Here are 10 point defects in crystals that contain molybdenum. Their change in volume per atom and distance to the site's neighbours were calculated with LDA in Quantum ESPRESSO 7.5.

| crystal | crystal structure | defect | change in volume (%) | mean distance to neighbours (Å) |
|---|---|---|---|---|
| MoB2 | P6_3/mmc | 12.5% C | -1.3 | 1.6934 |
| WMoSeS3 | P3m1 | 16.7% P | -0.9 | 2.4074 |
| Nb3Al2Mo3 | Pmm2 | 25% Ge | -0.4 | 2.7863 |
| Mo2TeSe2S | P3m1 | I-doped, +1.5% biaxial strain in the (0001) plane, cell of 24 atoms | -0.1 | 2.7506 |
| Re3MoO12 | Cmmm | 8.33% H | -0.1 | 1.8684 |
| KMo3S3 | P6_3/m | 8.33% W | 0.2 | 2.5925 |
| Mo3Ge | Pm-3n | 16.7% W | 0.4 | 2.8362 |
| Nb2W2Mo | I4/mmm | 25% Hf | 1.2 | 2.7891 |
| MoSeS | P6_3mc | 25% I, +1.5% biaxial strain in the (0001) plane | 2.2 | 2.8053 |
| MoTe2 | P6_3/mmc | 25% In | 4.0 | 3.0623 |

- Where the distance to the site's neighbours is larger, the change in volume per atom is mostly larger as well.
- One exception is Nb3Al2Mo3 with 25% Ge. Its distance to the site's neighbours is larger than that of KMo3S3 with 8.33% W (2.7863 Å vs 2.5925 Å), but its change in volume per atom is smaller (-0.4 % vs 0.2 %).
- With almost equal distance to the site's neighbours (2.7506 Å and 2.8053 Å), I-doped Mo2TeSe2S and MoSeS with 25% I still differ clearly in change in volume per atom (-0.1 % and 2.2 %).
- MoTe2 with 25% In tops the table in distance to the site's neighbours with 3.0623 Å, while MoB2 with 12.5% C sits at the bottom with 1.6934 Å.